This table holds formation energy, mean nearest-neighbour distance and density for 8 crystals of three elements. The values come from PBEsol calculations run in Quantum ESPRESSO. The mean atomic mass needs no calculation, since the formula already fixes it.

```
crystal	formation energy (eV/atom)	mean atomic mass (u)	mean nearest-neighbour distance (Å)	density (g/cm³)
AlW3C2 (P6_3/mmc)	0.0909	100.42	2.227	13.567
TaW2N3 (P-6m2)	-0.6325	98.44	2.189	15.943
TiTa2C2 (R-3m)	-0.8077	86.76	2.151	11.863
SrZn2N2 (P-3m1)	-0.3943	49.28	2.214	6.218
Al3CoRh (P3m1)	-0.6052	48.56	2.452	5.657
Co2NiS4 (spinel)	-0.5940	43.54	2.159	5.211
AlAgO2 (R3m)	-1.5671	41.71	1.874	5.612
Mg3Zn2O5 (I4/mmm)	-2.2177	28.37	2.110	4.947
```

In most pairs, the crystal with the higher density also has the higher mean atomic mass. TaW2N3 and AlW3C2 go against this. The density is 15.943 g/cm³ for TaW2N3 and 13.567 g/cm³ for AlW3C2, while the mean atomic mass is 98.44 u for TaW2N3 and 100.42 u for AlW3C2, so TaW2N3 has the lower mean atomic mass despite its higher density. The lower density of AlW3C2 comes from its larger volume per atom: 12.291 Å³ for AlW3C2 and 10.254 Å³ for TaW2N3. This outweighs the heavier atoms of AlW3C2. TaW2N3 tops the table in density with 15.943 g/cm³, while Mg3Zn2O5 comes last with 4.947 g/cm³.